Here 11 crystals that contain phosphorus appear with their volume per atom and band gap, each computed with LDA using SIESTA.

\begin{tabular}{lrrr}
\hline
crystal & structure & volume per atom (Å³) & band gap (eV) \\
\hline
LiBeP & P4/nmm & 12.399 & 1.1 \\
InP & WC type & 20.891 & 0.0 \\
AlInSbP & R3m & 26.823 & 0.2 \\
Al3Ga3Sb2As3P & Cm & 23.934 & 0.9 \\
WP2 & C2/m & 14.300 & 0.0 \\
MoPN3 & Amm2 & 13.145 & 0.0 \\
B4AsPN2 & Imm2 & 12.069 & 0.0 \\
CsCd4P3 & R-3m & 24.061 & 0.0 \\
SrRu2P2 & I4/mmm & 17.177 & 0.0 \\
InBPN & P3m1 & 13.569 & 0.0 \\
NbPI & P3m1 & 21.907 & 0.0 \\
\hline
\end{tabular}

AlInSbP has the largest volume per atom in the table, 26.823 Å³, and B4AsPN2 the smallest, 12.069 Å³. Sorting by the volume per atom leaves the band gap without any clear pattern. Averaged over the 3 crystals that contain nitrogen, the volume per atom is 12.928 Å³. The remaining crystals average 20.186 Å³.